## Crystals of two elements: density of states near the Fermi level and mean nearest-neighbour distance

For this exercise I calculated the density of states near the Fermi level and mean nearest-neighbour distance of 10 crystals of two elements with PBE, running VASP, and collected the results in the table below. The mean atomic mass column is taken from the formula, not from the calculations.

<table>
<tr><th>crystal</th><th>structure</th><th>DOS within 0.2 eV of the Fermi level (states/eV per atom)</th><th>mean nearest-neighbour distance (Å)</th><th>mean atomic mass (u)</th></tr>
<tr><td>AgAu</td><td>NiAs type</td><td>0.3</td><td>2.778</td><td>152</td></tr>
<tr><td>Hg3P2</td><td>Pn-3m</td><td>0.5</td><td>2.758</td><td>133</td></tr>
<tr><td>Nb3Os</td><td>Pm-3n</td><td>0.7</td><td>2.655</td><td>117</td></tr>
<tr><td>WMo7</td><td>Im-3m</td><td>0.6</td><td>2.737</td><td>107</td></tr>
<tr><td>NbAs</td><td>rock salt</td><td>0.9</td><td>2.636</td><td>84</td></tr>
<tr><td>LiIn2</td><td>CdI2 type</td><td>0.3</td><td>2.996</td><td>79</td></tr>
<tr><td>InSi</td><td>rock salt</td><td>0.5</td><td>2.820</td><td>71</td></tr>
<tr><td>Ni3Se4</td><td>C2/m</td><td>0.6</td><td>2.429</td><td>70</td></tr>
<tr><td>V3Sn</td><td>P6_3/mmc</td><td>1.3</td><td>2.608</td><td>68</td></tr>
<tr><td>Fe4Ni3</td><td>R-3m</td><td>0.9</td><td>2.505</td><td>57</td></tr>
</table>

On the whole, mean nearest-neighbour distance falls as density of states near the Fermi level rises in this table, though not in every case. Not every pair fits. The mean nearest-neighbour distance of NbAs is larger than that of Ni3Se4 (2.636 Å against 2.429 Å), although the density of states near the Fermi level of NbAs is higher (0.9 states/eV per atom against 0.6 states/eV per atom). Of all entries, LiIn2 has the largest mean nearest-neighbour distance, at 2.996 Å, and Ni3Se4 the smallest, at 2.429 Å.